## Crystals that contain tellurium: volume per atom, density and band gap

The rows hold 8 crystals that contain tellurium. Their volume per atom, density and band gap are calculated values, obtained with r2SCAN50 in VASP. The mean atomic masses need no calculation. The formulas fix them.

```
crystal	structure	mean atomic mass (u)	volume per atom (Å³)	density (g/cm³)	band gap (eV)
BeTe	zinc blende	68.31	22.00	5.155	4.746
CaTe	zinc blende	83.84	44.46	3.132	5.994
ZnTe	zinc blende	96.49	28.20	5.682	4.803
CdTe	zinc blende	120.00	34.30	5.810	3.915
GaHgSbTe	R3m	129.92	30.51	7.070	2.533
MgHg3Te4	P-43m	142.06	33.71	6.997	2.839
ZnHg3Te4	P-43m	147.19	32.48	7.526	2.587
Hg3PbTe4	P-43m	164.92	37.20	7.362	2.102
```

Crystals with a higher density tend to have a smaller band gap. Compare ZnTe with BeTe. The density is 5.682 g/cm³ for ZnTe and 5.155 g/cm³ for BeTe. The band gap is 4.803 eV and 4.746 eV. So ZnTe has the higher density and yet the larger band gap.